Calculated electron affinity and band gap for sheets that contain selenium

Calculations with LDA in GPAW gave the electron affinity and band gap listed here. The table holds 8 sheets that contain selenium. The atomic positions and cells were first relaxed with r2SCAN+rVV10.

```
crystal            form  electron affinity (eV)  band gap (eV)
Ge2TeSe        2 layers                     3.7          0.891
SnSe           3 layers                     3.9          0.766
Ge2Bi2Se5      2 layers                     5.1          0.424
Ge2Sb2Se5  single layer                     5.0          0.516
PtSnSe4        3 layers                     5.2          0.369
Sn2TeSe        2 layers                     3.7          0.821
Sb4Te3Se3      2 layers                     4.8          0.226
GeSnSeS        2 layers                     4.2          0.867
```

Group the crystals. 3 of them contain tellurium, with a mean electron affinity of 4.1 eV. The others give a mean of 4.7 eV. Band gap and electron affinity tend to move in opposite directions. Where the band gap is larger, the electron affinity is usually smaller. The tendency does not hold for Ge2Bi2Se5 and Sb4Te3Se3. The band gap is 0.424 eV for Ge2Bi2Se5 and 0.226 eV for Sb4Te3Se3. The electron affinity is 5.1 eV for Ge2Bi2Se5 and 4.8 eV for Sb4Te3Se3, so larger for Ge2Bi2Se5.